The table below lists the mean nearest-neighbour distance and density of 16 crystals of two elements, as calculated with PBE+D2 in ABINIT.

| crystal | structure | mean nearest-neighbour distance (Å) | density (g/cm³) |
|---|---|---|---|
| BeS | wurtzite | 2.10 | 2.4 |
| MgO | rock salt | 2.10 | 3.6 |
| GaN | rock salt | 2.12 | 7.3 |
| BeSe | wurtzite | 2.23 | 4.3 |
| GaP | wurtzite | 2.34 | 4.2 |
| SiGe | P-3m1 | 2.38 | 4.0 |
| ZrCl4 | P2/c | 2.40 | 2.7 |
| BeTe | wurtzite | 2.43 | 5.1 |
| Li2S | antifluorite | 2.47 | 1.6 |
| InSe | P6_3/mmc | 2.64 | 5.7 |
| MoTe2 | R3m | 2.74 | 7.6 |
| InTe | P6_3/mmc | 2.81 | 5.9 |
| CaS | rock salt | 2.84 | 2.6 |
| Rb2S | antifluorite | 3.33 | 3.0 |
| Rb2Se | antifluorite | 3.46 | 3.3 |
| Rb2Te | antifluorite | 3.66 | 3.3 |

The highest density in the table is found for MoTe2, at 7.6 g/cm³, and the lowest density for Li2S, at 1.6 g/cm³. When the mean nearest-neighbour distance is compared with the density, no consistent pattern is found for these crystals. Averaged over the 4 crystals that contain sulfur, the density comes to 2.4 g/cm³, against 4.8 g/cm³ for the crystals that do not. Along BeS 2.4 g/cm³, BeSe 4.3 g/cm³, BeTe 5.1 g/cm³, where one element moves down its group while the rest is kept fixed, the density increases steadily. If BeS is compared with GaN, the values of mean nearest-neighbour distance, 2.10 Å and 2.12 Å, are seen to be close, while those of density, 2.4 g/cm³ and 7.3 g/cm³, are not.